# Crystals of space group Pm compared by volume per atom and density

We calculated the volume per atom and density of 8 crystals of space group Pm with PBE in CP2K, and the results are listed below. The mean atomic mass is included for reference and follows from the formula alone.

```
crystal,volume per atom (Å³),density (g/cm³),mean atomic mass (u)
TiAl3N4,11.15,3.442,23.1
Si2GeN4,11.33,3.871,26.4
TiNbSiGe,15.95,6.284,60.4
NbWCN,11.67,10.770,75.7
Si5Ge5Pb2,25.15,5.051,76.5
ZrHf3C2N2,12.11,11.633,84.8
NiPtSiGe,14.64,10.049,88.6
NiPt2RuGe4,15.98,10.915,105.1
```

No crystal here goes above the volume per atom of Si5Ge5Pb2, which is 25.15 Å³, or below that of TiAl3N4, which is 11.15 Å³. As a rule of thumb, the mean atomic mass tends to be higher where the volume per atom is larger. There are exceptions. Not every crystal fits, though. TiNbSiGe has a larger volume per atom than ZrHf3C2N2 (15.95 Å³ against 12.11 Å³), yet a lower mean atomic mass (60.4 u against 84.8 u). Si5Ge5Pb2 and NiPtSiGe also go against the trend: Si5Ge5Pb2 has the larger volume per atom (25.15 Å³ against 14.64 Å³), yet its mean atomic mass of 76.5 u is lower than the 88.6 u of NiPtSiGe. The mean volume per atom is 11.56 Å³ among the 4 crystals that contain nitrogen, compared with 17.93 Å³ among the rest. TiNbSiGe and NiPt2RuGe4 are almost twins in volume per atom (15.95 Å³ and 15.98 Å³) but not in mean atomic mass, where they reach 60.4 u and 105.1 u.